Crystals that contain chromium: maximum atomic spin moments

The table lists the maximum atomic spin moments of 8 crystals that contain chromium, calculated with r2SCAN+rVV10 in the unnamed plane-wave code. A relaxation with rVV10 provides the crystal structures used here. Unlike the other columns, the mean atomic mass follows directly from the formula.

| crystal | structure | mean atomic mass (u) | max. spin moment of an atom (μB) |
|---|---|---|---|
| TiCrCl2O2 | Pmm2 | 33.79 | 2.571 |
| CrS2 | CdI2 type | 38.71 | 2.471 |
| Cr3InCl4O4 | Pmm2 | 39.72 | 2.492 |
| TiCrBr2O2 | Pmm2 | 48.61 | 2.638 |
| VCrP2Se8 | C2 | 66.39 | 2.913 |
| Cr2SiGeTe6 | R3 | 97.03 | 3.244 |
| CrTe2 | P-3m1 | 102.40 | 3.015 |
| Cr2Pb2Te5 | P-3m1 | 128.49 | 3.376 |

CrS2 shows the smallest maximum atomic spin moment, 2.471 μB, and Cr2Pb2Te5 the largest, 3.376 μB. A higher mean atomic mass tends to go with a larger maximum atomic spin moment.

CrS2 and TiCrCl2O2 go against this tendency: CrS2 has the higher mean atomic mass (38.71 u against 33.79 u), yet its maximum atomic spin moment is smaller (2.471 μB against 2.571 μB). Of the crystals, 3 contain tellurium. Their mean maximum atomic spin moment is 3.212 μB, compared with 2.617 μB for the rest.